The table lists electronic permittivity, effective electron mass and mean nearest-neighbour distance for 9 crystals of space group Cmcm, calculated with PBEsol in the unnamed plane-wave code.

| crystal | electronic relative permittivity | electron mass (mₑ) | mean nearest-neighbour distance (Å) |
|---|---|---|---|
| LiBF4 | 1.8 | 0.714 | 1.4962 |
| CaSeO4 | 3.1 | 0.586 | 1.7671 |
| BaSr2O3 | 4.3 | 0.700 | 2.5364 |
| BaCaSO | 4.8 | 0.663 | 2.4924 |
| KAuS | 4.8 | 0.446 | 2.6003 |
| RbPbI3 | 5.2 | 0.404 | 3.2819 |
| ThNaCuS3 | 6.4 | 1.081 | 2.4924 |
| InPbI3 | 7.8 | 0.321 | 3.2256 |
| ThCuAgS3 | 9.0 | 1.025 | 2.4664 |

Of all entries, RbPbI3 shows the largest mean nearest-neighbour distance (3.2819 Å) and LiBF4 the smallest (1.4962 Å). Where the mean nearest-neighbour distance is larger, the effective electron mass is usually smaller. Compared with CaSeO4, ThNaCuS3 has a larger mean nearest-neighbour distance (2.4924 Å against 1.7671 Å) but a larger effective electron mass (1.081 mₑ against 0.586 mₑ), contrary to the tendency.